Minimum direct gaps across a set of crystals that contain antimony

Using the unnamed code with r2SCAN+D3(BJ), I calculated the minimum direct gaps of 8 crystals that contain antimony, as listed below. The geometries came from an earlier relaxation with PBE+D3(BJ). The mean atomic mass was derived from the formula rather than from the runs.

\begin{tabular}{lrrr}
\hline
crystal & structure & minimum direct gap (eV) & mean atomic mass (u) \\
\hline
Bi3SbTe5Se & Cm & 0.374 & 146.6 \\
BiSb3Te3Se3 & Pm & 0.297 & 119.4 \\
BiSbSe3 & Cm & 0.403 & 113.5 \\
Sb4Te3Se3 & Pm & 0.801 & 110.7 \\
BiSb3Te2Se3S & Cm & 0.537 & 109.8 \\
InSb3Te2Se3S & Cm & 0.651 & 100.4 \\
BiSbS3 & Cm & 0.908 & 85.4 \\
BiSbS3 & C2/m & 0.439 & 85.4 \\
\hline
\end{tabular}

There was a general tendency for a larger minimum direct gap to go with a lower mean atomic mass. Sb4Te3Se3 and BiSbS3 (C2/m) did not fit this. The minimum direct gap of Sb4Te3Se3 was larger (0.801 eV against 0.439 eV), but its mean atomic mass was higher, 110.7 u against 85.4 u. Calculations of this kind did not show whether all of these crystals can be made, and some of them exist only on paper.